Formation energy, basal-plane lattice thermal conductivity at 300 K and minimum optical phonon frequency in crystals of space group P3m1, calculated values

Below are 6 crystals of space group P3m1. For each, the table gives formation energy, basal-plane lattice thermal conductivity at 300 K and minimum optical phonon frequency as calculated with r2SCAN in the unnamed plane-wave code.

| crystal | formation energy (eV/atom) | basal-plane lattice thermal conductivity at 300 K (W/(m K)) | min. optical phonon at Γ (cm⁻¹) |
|---|---|---|---|
| In6SbAs4P | -0.334 | 15 | 26.4 |
| Ga5InSb6 | -0.205 | 17 | 27.6 |
| Al2Ga4Sb3P3 | -0.290 | 22 | 36.2 |
| MgZn3S4 | -1.152 | 20 | 53.6 |
| Al3Ga2InN6 | -0.983 | 126 | 70.0 |
| Si5Sn | 0.111 | 60 | 71.9 |

The formation energy does not follow the minimum optical phonon frequency in any clear way in these data. Formation energy ranges from -1.152 eV/atom for MgZn3S4 to 0.111 eV/atom for Si5Sn. Not every crystal here is known to be makeable. Some are only hypothetical.